## Calculated band gaps for crystals of space group P3m1 that contain carbon

For this part of the report we calculated the band gaps of 9 crystals of space group P3m1 that contain carbon using r2SCAN+D3(BJ) in VASP 6.6.1, and the results are collected in the table. For the crystal structures we relied on a previous relaxation done with PBEsol. Only the mean atomic mass is not a calculated result here. It follows from the formula alone.

| crystal | band gap (eV) | mean atomic mass (u) |
|---|---|---|
| GeSn2C | 0.00 | 80.52 |
| Si5PbC6 | 0.53 | 34.97 |
| Sn5PbC6 | 0.57 | 72.73 |
| Ge5PbC6 | 1.19 | 53.53 |
| GePb2C | 0.00 | 124.76 |
| Si2PbC3 | 0.66 | 49.90 |
| Al2CS | 2.03 | 24.51 |
| Si2GeC | 0.00 | 35.20 |
| Si7C5 | 0.00 | 21.39 |

For these crystals, the mean atomic mass does not follow the band gap in any obvious way. Along Si5PbC6 0.53 eV, Ge5PbC6 1.19 eV, Sn5PbC6 0.57 eV, where one element moves down its group of the periodic table, the band gap changes direction rather than rising or falling throughout.